We calculated the minimum optical phonon frequency, volume per atom and density of 10 crystals of space group P4/mmm with SevenNet-0, using SevenNet 0.13.0, and collected the results in the table below.

```
crystal    min. optical phonon at Γ (cm⁻¹)  volume per atom (Å³)  density (g/cm³)
HfVB2                                  104                  12.3            8.476
LaNbPb2O6                             -348                  16.5            7.457
NaLaHf2O6                              -65                  13.9            7.367
Ce2InRuO6                             -264                  13.4            7.336
Sr2TaSnO6                               35                  13.9            6.815
CeWPb2S6                              -103                  26.2            5.898
Al4Ni3Cu                                56                  12.4            5.811
BaZrAl2O6                             -244                  10.9            5.772
CoRuSi4                                 99                  13.9            5.409
NaLaTi2O6                              -73                  12.0            4.906
```

The volume per atom does not follow the minimum optical phonon frequency in any clear way. HfVB2 has the highest minimum optical phonon frequency in the table, at 104 cm⁻¹. LaNbPb2O6 has the lowest minimum optical phonon frequency, at -348 cm⁻¹. Averaged over the 6 crystals that contain oxygen, the minimum optical phonon frequency is -160 cm⁻¹. For the others it is 39 cm⁻¹.

If a frequency below is negative, it is imaginary. In that case the structure is not stable in the form shown.